### Results for silicon-doped crystals that contain antimony: distance to the site's neighbours and density of states near the Fermi level

Calculations with r2SCAN in VASP 6.6.1 gave the distance to the site's neighbours and density of states near the Fermi level of 11 silicon-doped crystals that contain antimony, which are listed in the table.

| crystal | crystal structure | defect | mean distance to neighbours (Å) | DOS within 0.4 eV of the Fermi level (states/eV per atom) |
|---|---|---|---|---|
| InAlSb2 | Cm | Si-doped, cell of 36 atoms | 3.1874 | 0.377 |
| SrHfSb2 | R-3m | Si-doped, cell of 28 atoms | 2.9803 | 0.204 |
| Nb6BiSb | Pm-3 | Si-doped, cell of 32 atoms | 2.8849 | 0.711 |
| LiMgSb | half-Heusler | Si-doped, cell of 24 atoms | 2.7012 | 0.245 |
| AlBSb2 | R3m | Si-doped, cell of 28 atoms | 2.6925 | 0.159 |
| MgAgSb | half-Heusler | Si-doped, cell of 24 atoms | 2.6446 | 0.130 |
| AuSb2 | Pa-3 | Si-doped, cell of 24 atoms | 2.6045 | 0.392 |
| Al2In2Sb3P | R3m | Si-doped, cell of 32 atoms | 2.5554 | 0.141 |
| Ga2SbP | P3m1 | Si-doped, cell of 36 atoms | 2.4438 | 0.151 |
| Ga2SbAs | R3m | Si-doped, cell of 32 atoms | 2.3923 | 0.109 |
| Al4SbAs2N | Pmm2 | Si-doped, cell of 32 atoms | 2.3770 | 0.105 |

The distance to the site's neighbours was largest for Si-doped InAlSb2, with 3.1874 Å, and smallest for Si-doped Al4SbAs2N, with 2.3770 Å. A higher density of states near the Fermi level tended to go with a larger distance to the site's neighbours. Si-doped AuSb2 (density of states near the Fermi level 0.392 states/eV per atom, distance to the site's neighbours 2.6045 Å) and Si-doped SrHfSb2 (density of states near the Fermi level 0.204 states/eV per atom, distance to the site's neighbours 2.9803 Å) did not fit: the crystal with the higher density of states near the Fermi level had the smaller distance to the site's neighbours.